Calculated formation energy, density of states near the Fermi level, volume per atom and density for crystals that contain selenium

We calculate the formation energy, density of states near the Fermi level, volume per atom and density of 8 crystals that contain selenium with rev-vdW-DF2, using CP2K 2026.2, and collect the results below.

\begin{tabular}{lrrrrr}
\hline
crystal & structure & formation energy (eV/atom) & DOS within 0.2 eV of the Fermi level (states/eV per atom) & volume per atom (Å³) & density (g/cm³) \\
\hline
TaSeS & P-6m2 & -1.053 & 0.8 & 20.832 & 7.8 \\
TaWSe4 & P-6m2 & -0.663 & 0.4 & 21.729 & 8.7 \\
Rb2HfCdSe4 & P-6m2 & -0.805 & 0.5 & 34.519 & 4.7 \\
WSe3 & ReO3 type & 0.322 & 0.8 & 30.201 & 5.8 \\
ReSeS & P-6m2 & -0.250 & 0.9 & 18.866 & 8.7 \\
Cd4SnTe4Se & R3m & -0.336 & 0.2 & 28.683 & 6.7 \\
NbMoSe2S2 & Cm & -0.942 & 0.5 & 19.967 & 5.7 \\
NbWSe3S & P3m1 & -0.780 & 0.5 & 20.957 & 7.2 \\
\hline
\end{tabular}

WSe3 tops the table in formation energy with 0.322 eV/atom. TaSeS sits at the bottom with −1.053 eV/atom. We see no clear trend linking the density to the formation energy in these data. With a density of 5.8 g/cm³ for WSe3 and 5.7 g/cm³ for NbMoSe2S2, the two match closely, yet their formation energies differ clearly: 0.322 eV/atom against −0.942 eV/atom.

The calculations say nothing about whether each of these crystals can be made. Some of them exist only on paper.